For 10 crystals that contain indium, the effective electron mass and formation energy were calculated with rev-vdW-DF2 using CP2K, and the results are given below.

```
crystal     structure  electron mass (mₑ)  formation energy (eV/atom)
InBN2             R3m                0.11                       0.051
LiInTe2         P-4m2                0.12                      -0.591
YAl2In3N6          Cm                0.16                      -0.761
YInN2            R-3m                0.16                      -0.935
ScInN2           Cmmm                0.17                      -0.957
ScInN2           P3m1                0.20                      -0.900
Y3Al2InN6        P31m                0.23                      -1.274
LiInSeS    I2_12_12_1                0.24                      -0.957
ScInN2           Amm2                0.38                      -0.962
ScInN2           R-3m                0.39                      -0.991
```

A larger effective electron mass is, as a rule, accompanied by a lower formation energy. The tendency does not hold for ScInN2 (Amm2) and Y3Al2InN6. Although the effective electron mass of ScInN2 (Amm2), 0.38 mₑ, is larger than that of Y3Al2InN6, 0.23 mₑ, its formation energy of -0.962 eV/atom is higher than the -1.274 eV/atom of Y3Al2InN6. Of all entries, InBN2 has the highest formation energy (0.051 eV/atom) and Y3Al2InN6 the lowest (-1.274 eV/atom).